### Computed band gaps of selected crystals of space group P-3m1 that contain oxygen

Using rSCAN as implemented in VASP 6.6.1, the band gaps of 11 crystals of space group P-3m1 that contain oxygen were calculated. The results are shown below. All structures used here had first been relaxed with PBEsol. The mean atomic mass is included for comparison. It follows from the formula and was not calculated.

```
crystal    mean atomic mass (u)  band gap (eV)
ScTiAl2O6                    24           0.00
ScAl2FeO6                    25           1.21
Sc2O3                        28           3.95
Li2NbO2                      28           0.00
YScAl2O6                     28           4.66
TiNb2O6                      37           0.00
Nb2GeO6                      39           1.58
Nb2SnO6                      45           1.15
Y2SO2                        48           3.44
Zr2HfO6                      51           3.96
HfNb2O6                      51           0.00
```

No clear connection between the band gap and the mean atomic mass can be seen among these crystals.

These results do not establish that every crystal listed can be made. Some of them are known only from calculations.